## Calculated density and mean nearest-neighbour distance for crystals of two elements

This table holds calculated density and mean nearest-neighbour distance for 14 crystals of two elements. The calculations used PET-MAD-S 1.6 and were run in UPET 0.3.1. Unlike the other columns, the mean atomic mass follows from the formula alone and needs no calculation.

| crystal | structure | density (g/cm³) | mean nearest-neighbour distance (Å) | mean atomic mass (u) |
|---|---|---|---|---|
| Mg3Al4 | C2/m | 2.334 | 2.893 | 26 |
| Nb2O5 | Pbam | 3.514 | 1.847 | 38 |
| Mn2B | I4/mcm | 7.724 | 2.121 | 40 |
| NaAs3 | R-3m | 2.991 | 2.434 | 62 |
| Zr2Ti3 | Cm | 5.425 | 2.923 | 65 |
| Li2I3 | R-3c | 4.327 | 2.846 | 79 |
| TiMo5 | P4/mmm | 9.217 | 2.720 | 88 |
| CdSe2 | Pa-3 | 6.041 | 2.523 | 90 |
| RhRu3 | P-6m2 | 12.437 | 2.643 | 102 |
| YIn | CsCl type | 6.387 | 3.252 | 102 |
| PbS | P4_2/mmc | 6.094 | 2.828 | 120 |
| In3Bi | Fm-3m | 8.190 | 3.315 | 138 |
| YPb3 | Cu3Au type | 10.245 | 3.440 | 178 |
| PbBi | R-3m | 10.873 | 3.532 | 208 |

Where the mean nearest-neighbour distance is larger, the mean atomic mass is mostly higher too. Against this trend, Mg3Al4 has a mean atomic mass of 26 u, which is lower than the 90 u of CdSe2, although its mean nearest-neighbour distance of 2.893 Å is larger than the 2.523 Å of CdSe2. Comparing Zr2Ti3 with RhRu3 gives another exception, since for Zr2Ti3 a larger mean nearest-neighbour distance (2.923 Å against 2.643 Å) comes together with a mean atomic mass that is lower (65 u against 102 u). At the top of the mean nearest-neighbour distance range is PbBi with 3.532 Å, and at the bottom is Nb2O5 with 1.847 Å.